Calculated minimum direct gaps of crystals that contain magnesium

We calculated the minimum direct gaps of 12 crystals that contain magnesium with r2SCAN. The runs were done in VASP. The table shows the results. The crystal structures were relaxed beforehand with a different method, PBEsol. The calculations do not give the mean atomic mass. The formula does.

```
crystal    structure  minimum direct gap (eV)  mean atomic mass (u)
MgTaNbO6     P-42_1m                      2.8                    44
MgZn4O5        I-4m2                      1.5                    37
Mg2SbCl         P3m1                      1.4                    51
Mg8SeS7         P3m1                      3.4                    31
MgS2            R-3m                      1.5                    29
MgAlGaO4        Imma                      4.7                    26
MgCdSn2P4        I-4                      1.4                    62
Mg2TeS         P-4m2                      2.3                    52
NaMgF3          Pnma                      7.9                    21
MgTiO3           R-3                      4.0                    24
CaMgO4        P2_1/c                      4.2                    21
MgCd4S5        I-4m2                      1.9                    63
```

Crystals with a higher mean atomic mass mostly have a smaller minimum direct gap. MgTaNbO6 is an exception. Its mean atomic mass is higher than that of MgS2 (44 u against 29 u). But its minimum direct gap is larger: 2.8 eV against 1.5 eV. The trend likewise fails for MgCd4S5 and Mg2SbCl. With 63 u, MgCd4S5 has a higher mean atomic mass than Mg2SbCl at 51 u. But MgCd4S5 has a larger minimum direct gap: 1.9 eV against 1.4 eV. The results say nothing about whether each crystal can be made. Some of them exist only on paper.